This table holds calculated values of the density, formation energy and mean nearest-neighbour distance for 8 crystals that contain tantalum. All calculations used r2SCAN and were run in VASP.

| crystal | density (g/cm³) | formation energy (eV/atom) | mean nearest-neighbour distance (Å) |
|---|---|---|---|
| Ta3Nb2N5 (Amm2) | 12.2 | −1.366 | 2.2213 |
| TaMo3CN (Cm) | 10.9 | −0.315 | 2.1140 |
| Ta3Nb3C5N (Pm) | 10.4 | −0.437 | 2.1360 |
| TaNbGe4 (F222) | 9.6 | −0.224 | 2.6166 |
| BaCaTa2O6 (P4/mmm) | 8.0 | −3.107 | 2.1756 |
| Ba2ZrTaO6 (P4/mmm) | 7.5 | −3.404 | 2.2286 |
| NaTaO3 (Cmcm) | 7.1 | −2.928 | 2.0740 |
| ScTaO4 (P2/c) | 6.8 | −3.511 | 1.9574 |

At the top of the range in formation energy sits TaNbGe4 with −0.224 eV/atom, and at the bottom ScTaO4 with −3.511 eV/atom. The density and the formation energy broadly follow each other in this table: where one is higher, the other is mostly higher. An example that does not fit is Ta3Nb2N5, whose density (12.2 g/cm³) is higher than that of TaNbGe4 (9.6 g/cm³), although its formation energy (−1.366 eV/atom) is lower than that of TaNbGe4 (−0.224 eV/atom).